**Band gap and effective electron mass calculated for crystals that contain tantalum**

We calculated the band gap and effective electron mass of 8 crystals that contain tantalum with r2SCAN, using VASP 6.6.1, and collect the results in the table below. The structures entering the calculations were taken from an earlier relaxation with PBEsol.

| crystal | band gap (eV) | electron mass (mₑ) |
|---|---|---|
| Ba2LaTaO6 (R-3) | 4.22 | 0.81 |
| LaScTaNbO8 (Cm) | 3.55 | 1.77 |
| LaTaGe2O8 (I-4m2) | 3.48 | 0.44 |
| MgTa2O6 (P4_2/mnm) | 3.36 | 1.66 |
| Na2TaNbO6 (R3) | 3.07 | 0.64 |
| K2TaNbO6 (Fm-3m) | 2.22 | 0.42 |
| TaSbO5 (Pmma) | 0.66 | 0.50 |
| HfTa2PbSe8 (Cm) | 0.35 | 0.38 |

The largest band gap in the table belongs to Ba2LaTaO6 (4.22 eV) and the smallest band gap to HfTa2PbSe8 (0.35 eV). A larger band gap is, for most of the crystals, accompanied by a larger effective electron mass. Comparing LaTaGe2O8 and Na2TaNbO6 shows a deviation from this behaviour, since LaTaGe2O8 combines a larger band gap (3.48 eV against 3.07 eV) with an effective electron mass that is smaller (0.44 mₑ against 0.64 mₑ). The mean band gap is 3.75 eV among the 3 crystals that contain lanthanum and 1.93 eV among the remaining ones.